For 14 point defects in crystals that contain sulfur I ran PBEsol calculations in VASP 6.6.1. The table shows the resulting distance to the site's neighbours, maximum atomic spin moment, change in volume per atom and maximum gap near the Fermi level.

```
crystal  crystal structure                      defect  mean distance to neighbours (Å)  max. spin moment of an atom (μB)  change in volume (%)  max. gap near the Fermi level (eV)
AgGaS2               I-42d  Ti-doped, cell of 32 atoms                             2.32                               0.7                  0.45                                1.14
CaMgS2                R-3m  Cu-doped, cell of 28 atoms                             2.57                               0.4                 −1.11                                2.17
Cs2MnS2               Ibam                       25% P                             2.34                               3.8                 −0.04                                0.23
GeSnS4                 I-4  Sb-doped, cell of 30 atoms                             2.50                               0.1                  2.68                                1.11
BaCa2S3              P-3m1  As-doped, cell of 24 atoms                             2.94                               0.3                  1.47                                0.97
Mg5SeS4              I-4m2                     12.5% P                             2.53                               0.3                  1.30                                2.31
MgSO4                 Pnma                     6.25% N                             1.56                               0.5                  1.66                                4.39
Li3NbS4              P-43m                      25% As                             2.68                               0.3                  1.88                                1.88
NaCrS2                R-3m                     12.5% P                             2.34                               2.9                  0.11                                0.42
Zn2SeS                 R3m  Ga-doped, cell of 28 atoms                             2.51                               0.2                  1.69                                0.97
Mg2SeS               P-4m2  As-doped, cell of 32 atoms                             2.59                               0.3                  0.34                                1.82
Sr2SnS4               Ama2                    6.25% Cl                             2.91                               0.3                  1.58                                1.06
CdS2                  Pa-3  Br-doped, cell of 24 atoms                             2.76                               0.4                  1.90                                0.76
AlAgS2               I-42d  Co-doped, cell of 32 atoms                             2.28                               1.7                 −2.05                                0.37
```

Cs2MnS2 with 25% P has the largest maximum atomic spin moment in the table at 3.8 μB, and Sb-doped GeSnS4 has the smallest maximum atomic spin moment at 0.1 μB. In general, the maximum atomic spin moment goes down as the change in volume per atom goes up. Where the change in volume per atom is larger, the maximum atomic spin moment tends to be smaller. It doesn't hold for every pair. For MgSO4 with 6.25% N I get a change in volume per atom of 1.66 % and a maximum atomic spin moment of 0.5 μB, for As-doped Mg2SeS a change in volume per atom of 0.34 % and a maximum atomic spin moment of 0.3 μB, so MgSO4 with 6.25% N has the larger change in volume per atom but its maximum atomic spin moment is larger.